Results for crystals that contain nitrogen: density, mean nearest-neighbour distance and formation energy

For 12 crystals that contain nitrogen, the density, mean nearest-neighbour distance and formation energy were calculated with PBEsol using the unnamed plane-wave code, and the table gives the results.

| crystal | structure | density (g/cm³) | mean nearest-neighbour distance (Å) | formation energy (eV/atom) |
|---|---|---|---|---|
| CuCSN | R3m | 3.04 | 1.4682 | 0.16 |
| ScIn4BAs5N | P3m1 | 5.25 | 2.3609 | -0.05 |
| TaW5CN5 | P3m1 | 15.55 | 2.1010 | -0.09 |
| AlIn4BN6 | P3m1 | 6.16 | 1.9376 | -0.10 |
| MoN | rock salt | 9.23 | 2.1463 | -0.21 |
| NbAgN2 | R-3m | 7.23 | 2.0658 | -0.42 |
| ScGaN2 | Pmmn | 5.75 | 2.1288 | -1.08 |
| Ta5Nb5N12 | P321 | 10.66 | 2.1294 | -1.30 |
| Ti3CN2 | C2/m | 5.36 | 2.1061 | -1.62 |
| Zr3HfCN3 | Amm2 | 8.80 | 2.2684 | -1.71 |
| ScZrN2 | Pmmn | 5.95 | 2.2443 | -2.05 |
| La3Mo2N3O4 | I-4m2 | 7.43 | 2.1302 | -2.13 |

No clear link between the density and the formation energy appears in these data.

Whether every one of these crystals can be made is not settled by such calculations. Some are known only on paper.